## Results for point defects in crystals that contain tantalum: density of states near the Fermi level and change in volume per atom

Each of the 11 point defects in crystals that contain tantalum in the table was calculated with PBEsol in CP2K 2026.2, and the columns give the resulting density of states near the Fermi level and change in volume per atom.

```
crystal,crystal structure,defect,DOS within 0.4 eV of the Fermi level (states/eV per atom),change in volume (%)
TaCo2Rh,P4/mmm,12.5% Ni,0.911,-0.8
Ta3NbC2,P2/m,25% B,0.458,1.3
TaNb2N3,P2_1/m,8.33% F,0.406,1.9
TaC,rock salt,"Sc-doped, cell of 54 atoms",0.291,0.2
Ta3CN2,Amm2,8.33% Bi,0.286,2.8
HfTa2C3,P2/m,25% Nb,0.281,0.4
TaSiC2,P3m1,25% V,0.277,-2.9
TaNb3As2P2,Pmm2,12.5% S,0.268,-0.2
Ta2W2Si5Ge3,Pm,10% Al,0.267,0.7
KLaTa2O6,Fm-3m,8.33% F,0.256,1.9
Ta3Nb5N8,P3m1,12.5% C,0.221,0.7
```

The highest density of states near the Fermi level in the table belongs to TaCo2Rh with 12.5% Ni (0.911 states/eV per atom), the lowest to Ta3Nb5N8 with 12.5% C (0.221 states/eV per atom). In this table, change in volume per atom and density of states near the Fermi level show no clear relation.